## Volume per atom and minimum optical phonon frequency of crystals that contain tellurium

The table lists the volume per atom and minimum optical phonon frequency of 10 crystals that contain tellurium. All values were calculated with MACE-MPA-0 in MACE.

```
crystal      structure  volume per atom (Å³)  min. optical phonon at Γ (cm⁻¹)
Zn5Te4S            R3m                 27.97                               30
CrReTe6           P4/m                 31.99                              -60
YBiTeO2           I4mm                 20.22                               55
Pb3Te2S         I4/mmm                 32.79                              -83
Mg5MnTe4Se2         Cm                 31.73                               40
MgZnAl4Te8       F-43m                 28.75                               47
TiNbTe2Se2          Pm                 27.24                               75
HgPbTe2          P-4m2                 43.25                               23
Mg3Zn5Te8           Pm                 31.68                               39
Sr2NbBiTe6       P-3m1                 37.31                              -52
```

As a rule, a larger volume per atom goes with a lower minimum optical phonon frequency in this table. Mg5MnTe4Se2 and Zn5Te4S go against this tendency. The volume per atom of Mg5MnTe4Se2 is larger, at 31.73 Å³ against 27.97 Å³. Yet its minimum optical phonon frequency is higher, at 40 cm⁻¹ against 30 cm⁻¹. In the table, a negative phonon frequency stands for an imaginary frequency. An imaginary frequency means that the structure is not stable in this form.